For 7 crystals that contain gallium, the formation energy and mean nearest-neighbour distance were calculated with PBE, using CP2K. The results are collected in the following table. The mean atomic mass listed in the table followed from the formula alone, not from the calculations.

```
crystal              formation energy (eV/atom)  mean atomic mass (u)  mean nearest-neighbour distance (Å)
AlGa7Sb2As6 (R3)                          −0.18                  75.5                               2.5022
Ga2In2SbAsP2 (P3m1)                       −0.20                  78.5                               2.5401
YGa3N4 (Pm-3m)                            −0.25                  44.3                               2.2632
AlGaIn2As3P (R3m)                         −0.32                  72.8                               2.5256
YAl2Ga4SbN8 (I-4m2)                       −0.49                  41.0                               1.9947
Li2AlGaTe4 (I-4)                          −0.76                  77.6                               2.6772
Ga2MoO6 (P4_2/mnm)                        −1.75                  36.8                               1.9423
```

Where the mean atomic mass was higher, the mean nearest-neighbour distance was mostly larger too. This did not hold for AlGa7Sb2As6 and AlGaIn2As3P. The mean atomic mass of AlGa7Sb2As6 was higher (75.5 u against 72.8 u), while its mean nearest-neighbour distance was smaller (2.5022 Å against 2.5256 Å). Among the crystals of the table, Li2AlGaTe4 had the largest mean nearest-neighbour distance, at 2.6772 Å, and Ga2MoO6 the smallest, at 1.9423 Å.